Calculated density and minimum optical phonon frequency of crystals that contain copper

The table below lists the density and minimum optical phonon frequency of 11 crystals that contain copper, all calculated with PET-MAD-S 1.6 in UPET 0.3.1.

```
crystal	structure	density (g/cm³)	min. optical phonon at Γ (cm⁻¹)
Ti3Cu5IrW	Amm2	10.2	-90.99
CuAsS2	Pnma	4.2	30.14
Cu2ICl	P3m1	5.2	31.51
CuAgCl2	R-3m	5.4	40.56
InCuAgAu	P3m1	11.5	49.97
InCuSn	R-3m	7.6	55.53
GaCuS2	P3m1	4.3	67.08
CuAuSnSb	P3m1	9.9	70.56
MgCu2Se2	P-4m2	5.3	71.72
GaCuSeS	Pmm2	5.0	74.00
Cu3N	ReO3 type	6.3	89.51
```

The minimum optical phonon frequency and the density show no obvious connection across these crystals. The density ranges from 4.2 g/cm³ for CuAsS2 up to 11.5 g/cm³ for InCuAgAu. In the table, a negative frequency stands for an imaginary one. An imaginary frequency means that the structure is not stable in this form.